**Crystals of space group Immm and their calculated minimum optical phonon frequency and shear modulus**

This table covers 16 crystals of space group Immm. For each crystal it gives the minimum optical phonon frequency and shear modulus. The values come from calculations with PET-OMat-S, run in UPET 0.3.1.

| crystal | min. optical phonon at Γ (cm⁻¹) | shear modulus (GPa) |
|---|---|---|
| Ti2VC3 | 221 | 181.89 |
| Ti3CN2 | 236 | 178.61 |
| W2MoSi6 | 130 | 159.76 |
| Zr2VCN2 | 140 | 144.42 |
| Sc3In2N5 | 107 | 114.43 |
| NbCr4N5 | -71 | 113.34 |
| Pt4Ru | 74 | 90.25 |
| Pd3Ir2 | 87 | 87.84 |
| TiTaSi2 | 52 | 69.27 |
| Ru2MoSi6 | 101 | 65.90 |
| Ni3Pd2 | 103 | 61.42 |
| VCu2 | 141 | 55.83 |
| Ga4W | 15 | 39.84 |
| CoNi2Sn6 | 63 | 29.35 |
| Sn3Se2S | -74 | 22.66 |
| Cu3BrCl2 | -48 | 10.35 |

No crystal in the table has a minimum optical phonon frequency above that of Ti3CN2, which is 236 cm⁻¹. None has a minimum optical phonon frequency below that of Sn3Se2S, which is -74 cm⁻¹. Where the minimum optical phonon frequency is higher, the shear modulus is usually higher too.

Compare VCu2 with NbCr4N5. The minimum optical phonon frequency is higher for VCu2 (141 cm⁻¹ against -71 cm⁻¹). The shear modulus is lower for VCu2 (55.83 GPa against 113.34 GPa). This runs against the tendency. Zr2VCN2 and VCu2 have nearly the same minimum optical phonon frequency, 140 cm⁻¹ and 141 cm⁻¹. Their shear modulus differs clearly, with 144.42 GPa against 55.83 GPa. 3 crystals in the table contain carbon. Their mean minimum optical phonon frequency is 199 cm⁻¹. The mean for the other crystals is 52 cm⁻¹.

In the table, a negative phonon frequency stands for an imaginary frequency. An imaginary frequency means that the structure is not stable in this form.